**Table of computed band gaps for crystals of space group C2/m**

Below we give the band gaps for 11 crystals of space group C2/m, as calculated with PBE0@PBE in GPAW 26.7.0. All calculations use structures that we first relax with PBE. The mean atomic mass does not come from the calculations but follows directly from the formula.

| crystal | band gap (eV) | mean atomic mass (u) |
|---|---|---|
| KLaPdO3 | 2.827 | 55.40 |
| Nb2O5 | 5.154 | 37.97 |
| Pb5TeS4 | 1.553 | 129.18 |
| HfSn3O8 | 4.090 | 55.22 |
| Si5Ge | 1.711 | 35.51 |
| LuAlS3 | 3.503 | 59.63 |
| Pb2SO5 | 5.166 | 65.81 |
| In2Ge2O7 | 4.234 | 44.26 |
| Ba2LaNbS6 | 2.538 | 69.88 |
| SiGe | 1.665 | 50.36 |
| Ta2O5 | 5.650 | 63.13 |

No systematic connection between band gap and mean atomic mass appears in these data. Averaged over the 6 crystals that contain oxygen, the band gap is 4.520 eV. The other crystals give a mean of 2.194 eV.